Calculations with mBJ in VASP 6.6.1 provide the effective hole mass and minimum direct gap of 10 crystals that contain magnesium, which are set out in the table below. Structural relaxation had been performed earlier with PBEsol, and the resulting crystal structures were used as they were.

| crystal | hole mass (mₑ) | minimum direct gap (eV) |
|---|---|---|
| MgWO4 (P2/c) | 3.06 | 4.57 |
| MgSe2O5 (C2/c) | 2.06 | 4.51 |
| Mg2SiGeN4 (Pc) | 2.00 | 4.95 |
| MgSiO3 (Pnma) | 1.73 | 7.33 |
| MgZnO2 (Ima2) | 1.36 | 3.61 |
| KMgH3 (cubic perovskite) | 1.12 | 6.51 |
| MgGeSeS (R3m) | 0.73 | 1.69 |
| Mg2GeSnN4 (Pc) | 0.71 | 3.14 |
| MgZn2SeS2 (P3m1) | 0.52 | 3.29 |
| Mg2ZnCdSe4 (P4mm) | 0.51 | 1.67 |

Of all the crystals listed, MgWO4 shows the largest effective hole mass (3.06 mₑ), while the smallest effective hole mass belongs to Mg2ZnCdSe4 (0.51 mₑ). On the whole, crystals with a larger minimum direct gap also tend to have a larger effective hole mass, although the tendency is not without exceptions.

The comparison between MgSiO3 and MgWO4 does not fit this picture. The minimum direct gap of MgSiO3 is 7.33 eV, larger than the 4.57 eV of MgWO4, but the effective hole mass of MgSiO3 is smaller, at 1.73 mₑ compared with 3.06 mₑ. Likewise, KMgH3 has a larger minimum direct gap than MgSe2O5, with 6.51 eV as opposed to 4.51 eV, but its effective hole mass is smaller: 1.12 mₑ for KMgH3 and 2.06 mₑ for MgSe2O5. Taken as a group, the 4 crystals that contain oxygen show a mean effective hole mass of 2.05 mₑ, compared with 0.93 mₑ for the others.